We calculated the shear modulus, linear thermal expansion coefficient at 300 K and elastic constant C12 of 15 crystals that contain rhodium with PET-OMAD-S in UPET 0.3.1. The table reports the results.

```
crystal	structure	shear modulus (GPa)	linear thermal expansion at 300 K (×10⁻⁶/K)	C12 (GPa)
TaRh2Ir	P4/mmm	171.50	7	201
RhRu	P-3m1	160.74	7	173
NiRh3	P-6m2	114.25	10	169
Al2RhIr	P4/mmm	107.34	9	148
AlRh	CsCl type	99.11	10	136
ScRh3B	Pm-3m	93.84	9	111
AlCuRh2	P4/mmm	81.89	11	90
Al3PtRhIr	P4mm	74.68	10	135
MgRh	CsCl type	62.64	13	92
GaRh	P2_13	55.84	12	136
BaRh2P2	I4/mmm	49.54	8	76
RhTe2	Pa-3	46.59	9	73
RhTe	NiAs type	36.71	13	115
InRh	CsCl type	31.84	12	154
Rb2NaRhF6	Fm-3m	22.85	30	22
```

On the whole, the crystals with the higher elastic constant C12 are also those with the higher shear modulus. InRh and AlCuRh2 form an exception. The elastic constant C12 of InRh (154 GPa) is higher than that of AlCuRh2 (90 GPa). Even so, the shear modulus of InRh (31.84 GPa) is lower than that of AlCuRh2 (81.89 GPa). The tendency also fails for GaRh and ScRh3B. The elastic constant C12 is higher for GaRh (136 GPa) than for ScRh3B (111 GPa). The shear modulus, by contrast, is lower for GaRh (55.84 GPa) than for ScRh3B (93.84 GPa). The elastic constant C12 ranges from 22 GPa for Rb2NaRhF6 to 201 GPa for TaRh2Ir.